This section treats 9 films that contain carbon. The table gives their mean nearest-neighbour distance and surface energy, each computed with MACE-MPA-0 in MACE 0.3.16.

| crystal | crystal structure | film | mean nearest-neighbour distance (Å) | surface energy (J/m²) |
|---|---|---|---|---|
| HfC(001) | rock salt | 18.6 Å | 2.297 | 2.010 |
| Nb2PC(11-20) | P6_3/mmc | 6.5 Å | 2.236 | 2.102 |
| TaC(110) | rock salt | 11.1 Å | 2.179 | 2.650 |
| TaNbC2(110) | P4/mmm | 6.6 Å | 2.178 | 1.810 |
| HfTiC2(110) | P4/mmm | 4.5 Å | 2.130 | 1.978 |
| Ta3CN2(010) | Amm2 | 18.3 Å | 2.073 | 2.338 |
| Nb2Cr2CN(110) | P4mm | 4.3 Å | 2.002 | 2.215 |
| SnC(11-20) | P3m1 | 5.4 Å | 1.897 | 0.738 |
| BC2N(110) | P222_1 | 10.2 Å | 1.442 | 2.119 |

Knowing the surface energy of a crystal in this table tells little about its mean nearest-neighbour distance. Nb2PC(11-20) and BC2N(110) have nearly the same surface energy, 2.102 J/m² and 2.119 J/m², yet their mean nearest-neighbour distance differs clearly: 2.236 Å against 1.442 Å. TaC(110) shows the highest surface energy in the table (2.650 J/m²), while SnC(11-20) shows the lowest (0.738 J/m²).